## Lattice parameter c and Debye temperature across crystals of space group R32

The lattice parameter c and Debye temperature in this table came from PBEsol calculations run in GPAW 26.7.0, one for each of the 6 crystals of space group R32.

\begin{tabular}{lrr}
\hline
crystal & c (Å) & elastic Debye temperature (K) \\
\hline
Zr2CdHgS6 & 17.47 & 267 \\
GaInS3 & 17.06 & 307 \\
AlInS3 & 16.89 & 372 \\
CdSnO3 & 14.37 & 373 \\
ZnSnO3 & 14.19 & 435 \\
ZnSiO3 & 12.80 & 658 \\
\hline
\end{tabular}

We ranked the crystals by Debye temperature and then by lattice parameter c and got one order as the exact mirror of the other, crystal for crystal. The highest Debye temperature in the table belonged to ZnSiO3 (658 K), and the lowest Debye temperature belonged to Zr2CdHgS6 (267 K).